# Formation energy, density and volume per atom for a set of crystals of four elements

The table below lists the formation energy, density and volume per atom of 10 crystals of four elements, as calculated with r2SCAN in VASP 6.6.1.

```
crystal     structure  formation energy (eV/atom)  density (g/cm³)  volume per atom (Å³)
Zr2SiGeTe8       Pmmm                      −0.300              5.7                 31.67
GaGe2SbTe5         Cm                      −0.075              5.7                 31.48
GaInTeS          Fmmm                      −0.325              5.1                 27.81
Mg2Zn2SeS3         P1                      −1.258              3.4                 21.84
CsZn4AsN2      P4/mmm                      −0.033              5.9                 17.53
HfMoSiC           R3m                      −0.418              9.2                 14.23
HfNb2Pb3O9       Cmmm                      −2.414              9.2                 13.57
Al2GaInN4       P-42m                      −0.974              5.2                 11.84
ScInC3N6           Cm                      −0.418              3.7                 11.56
Sc2AlIn2N5        R3m                      −1.066              6.1                 11.32
```

Although the density is almost equal for GaInTeS (5.1 g/cm³) and Al2GaInN4 (5.2 g/cm³), a clear difference in volume per atom is found, 27.81 Å³ compared with 11.84 Å³. When the density is compared with the volume per atom, no consistent pattern is found for these crystals. The density follows from two quantities: the mean atomic mass, in u, and the volume per atom, in Å³. Their quotient, multiplied by 1.6605, gives the density in g/cm³.